For 12 crystals that contain lithium, the table gives formation energy and band gap. The values come from PBEsol calculations run in Quantum ESPRESSO. The column of mean atomic mass is taken from the formulas alone.

| crystal | formation energy (eV/atom) | mean atomic mass (u) | band gap (eV) |
|---|---|---|---|
| Li4ZrTi3 (I4mm) | 0.1207 | 32.8 | 0.000 |
| Li12ReMoN8 (P-4m2) | −0.7473 | 21.7 | 0.000 |
| LiAu2F4 (spinel) | −1.0301 | 68.1 | 0.000 |
| K3LiO2 (Pn-3m) | −1.0446 | 26.0 | 1.638 |
| LiVCl4 (I4_1md) | −1.4616 | 33.3 | 0.000 |
| Li2CO3 (P6_3/mcm) | −1.9246 | 12.3 | 3.693 |
| NaLiMo2O6 (R32) | −2.0984 | 31.8 | 0.000 |
| LiInW2O8 (P2) | −2.1325 | 51.5 | 3.057 |
| Li2VAlO4 (Pmmn) | −2.4226 | 19.5 | 0.000 |
| LiNbO3 (R3) | −2.5102 | 29.6 | 2.481 |
| Li3La2YO6 (C2/m) | −2.8013 | 40.3 | 3.135 |
| SrLiAlF6 (P312) | −3.5960 | 26.2 | 7.391 |

Crystals with a larger band gap mostly have a lower formation energy. Compare K3LiO2 with Li2VAlO4. K3LiO2 has the larger band gap, 1.638 eV against 0.000 eV, and still its formation energy of −1.0446 eV/atom is higher than the −2.4226 eV/atom of Li2VAlO4. Li4ZrTi3 and SrLiAlF6 mark the two ends of the range in formation energy, with 0.1207 eV/atom and −3.5960 eV/atom.